Band gap, ionisation energy, layer spacing and energy above the bulk of sheets that contain aluminium

The table gives calculated values of the band gap, ionisation energy, layer spacing and energy above the bulk for 7 sheets that contain aluminium. The calculations were done in the unnamed code with PBE+D3(BJ).

\begin{tabular}{lrrrrr}
\hline
crystal & form & band gap (eV) & ionisation energy (eV) & layer spacing (Å) & energy above the bulk (J/m²) \\
\hline
AlBr3 & 2 layers & 3.817 & 6.948 & 6.2603 & 0.2 \\
Al2SeS & 2 layers & 1.650 & 5.809 & 8.1724 & 0.3 \\
AlGaTe2 & 2 layers & 1.332 & 5.165 & 8.4217 & 0.3 \\
AlHO2 & 2 layers & 4.452 & 5.739 & 5.9797 & 1.1 \\
MgAl2H8 & 2 layers & 4.559 & 7.760 & 5.7740 & 0.4 \\
Li3AlGa2S6 & 3 layers & 2.106 & 6.725 & 4.9731 & 0.4 \\
AlCl3 & 3 layers & 5.238 & 7.791 & 5.8779 & 0.2 \\
\hline
\end{tabular}

There is a general tendency for the ionisation energy and the band gap to rise together, so a higher ionisation energy usually comes with a larger band gap. Li3AlGa2S6 and AlHO2 go against this tendency. Li3AlGa2S6 has the higher ionisation energy of the two (6.725 eV against 5.739 eV), but its band gap (2.106 eV) is smaller than that of AlHO2 (4.452 eV). With 5.809 eV and 5.739 eV, Al2SeS and AlHO2 are very close in ionisation energy. Their band gap, however, is 1.650 eV for Al2SeS and 4.452 eV for AlHO2.